Maximum zone-centre phonon frequency without LO shift and volume per atom for a set of crystals of space group R3m

Calculated with r2SCAN+rVV10 in the unnamed plane-wave code, the maximum zone-centre phonon frequency without LO shift and volume per atom of 13 crystals of space group R3m are collected in the table below.

| crystal | max. phonon at Γ, no LO shift (cm⁻¹) | volume per atom (Å³) |
|---|---|---|
| InS | 296 | 26.32 |
| Sc2GeTe4 | 251 | 29.58 |
| InTe | 206 | 35.77 |
| NbTe2 | 237 | 27.12 |
| InSe | 228 | 29.44 |
| GeBi2Te4 | 178 | 32.62 |
| WTeS | 397 | 21.53 |
| MoS2 | 469 | 18.03 |
| ScZnInO4 | 640 | 12.50 |
| Bi5Sb3 | 134 | 33.89 |
| GeSb2Te2S2 | 243 | 26.96 |
| In2GeTe4 | 192 | 29.92 |
| MoTe2 | 289 | 25.82 |

Crystals with a higher maximum zone-centre phonon frequency without LO shift mostly have a smaller volume per atom, though not in every case. Compare Sc2GeTe4 with NbTe2. The maximum zone-centre phonon frequency without LO shift of Sc2GeTe4 is higher (251 cm⁻¹ against 237 cm⁻¹), yet its volume per atom (29.58 Å³) is larger than that of NbTe2 (27.12 Å³).